To get a feel for how such data can be read, we start from a table of 6 crystals of space group Fm-3m. Their density and volume per atom were calculated with GAM in VASP. One column needs no calculation at all: the mean atomic mass comes straight from the formula of each crystal.

| crystal | density (g/cm³) | volume per atom (Å³) | mean atomic mass (u) |
|---|---|---|---|
| KBaV2O6 | 5.15 | 12.068 | 37.4 |
| Sr2NbAlO6 | 5.32 | 12.207 | 39.1 |
| In2Co6CN | 8.78 | 11.517 | 60.9 |
| KBaHf2O6 | 7.08 | 14.757 | 62.9 |
| KBaTa2O6 | 7.74 | 13.616 | 63.4 |
| InPd6Sn | 10.68 | 16.953 | 109.0 |

If we sort the table by volume per atom, InPd6Sn comes out on top with 16.953 Å³, and In2Co6CN sits at the bottom with 11.517 Å³. As a rule of thumb for this table, a larger volume per atom mostly comes with a higher mean atomic mass, even if not every pair of crystals follows it. The comparison of KBaV2O6 with In2Co6CN goes against the trend. Although KBaV2O6 has the larger volume per atom of the two, 12.068 Å³ rather than 11.517 Å³, its mean atomic mass is lower: 37.4 u against 60.9 u.

A calculation of this kind does not reveal whether each crystal can be made in practice, and some of the crystals here exist only on paper.